Density of states near the Fermi level, surface energy and work function, computed for films that contain nickel

The table lists density of states near the Fermi level, surface energy and work function for 13 films that contain nickel. All values were calculated at the PBEsol level with GPAW 26.7.0.

```
crystal,crystal structure,film,DOS within 0.2 eV of the Fermi level (states/eV per atom),surface energy (J/m²),work function (eV)
CoNiRu(010),Pmm2,12.5 Å,1.420,3.02,4.88
CoNi(10-10),R-3m,4.9 Å,1.378,2.82,4.78
TiNiSi(010),Pnma,5.4 Å,1.300,2.80,4.60
CoNi3(100),I4/mmm,6.9 Å,1.493,2.74,4.97
AlNiRu(001),Cmcm,9.4 Å,1.062,2.31,4.75
Al3CoNi2(010),P2_1/m,4.0 Å,0.817,2.03,4.83
Co2NiSi6(100),Immm,7.5 Å,0.516,1.86,5.07
Ti3TaAl6Ni2(100),P2/m,6.7 Å,0.810,1.78,4.78
NiGe(001),Pnma,11.5 Å,0.458,1.69,4.44
Al5Ni4Pt(110),P4/mmm,8.2 Å,0.479,1.67,4.82
Ni6Cu2AuSn3(10-10),P-3m1,7.3 Å,0.707,1.44,4.72
Ni3Sn4(001),C2/m,5.0 Å,0.713,1.03,4.43
NiTe2(10-10),CdI2 type,16.6 Å,0.536,0.63,4.78
```

Density of states near the Fermi level: maximum 1.493 states/eV per atom for CoNi3(100), minimum 0.458 states/eV per atom for NiGe(001). The data show a general tendency for density of states near the Fermi level to increase as surface energy increases. The tendency does not hold for Co2NiSi6(100) compared with Ni3Sn4(001). Although Co2NiSi6(100) has the higher surface energy (1.86 J/m², against 1.03 J/m² for Ni3Sn4(001)), its density of states near the Fermi level of 0.516 states/eV per atom is lower than the 0.713 states/eV per atom of Ni3Sn4(001). Likewise, NiGe(001) (surface energy 1.69 J/m², density of states near the Fermi level 0.458 states/eV per atom) and NiTe2(10-10) (surface energy 0.63 J/m², density of states near the Fermi level 0.536 states/eV per atom) do not follow the tendency: NiGe(001) has the higher surface energy, but its density of states near the Fermi level is lower. For the 5 entries that contain cobalt, the mean density of states near the Fermi level is 1.125 states/eV per atom. It is 0.758 states/eV per atom for all other entries.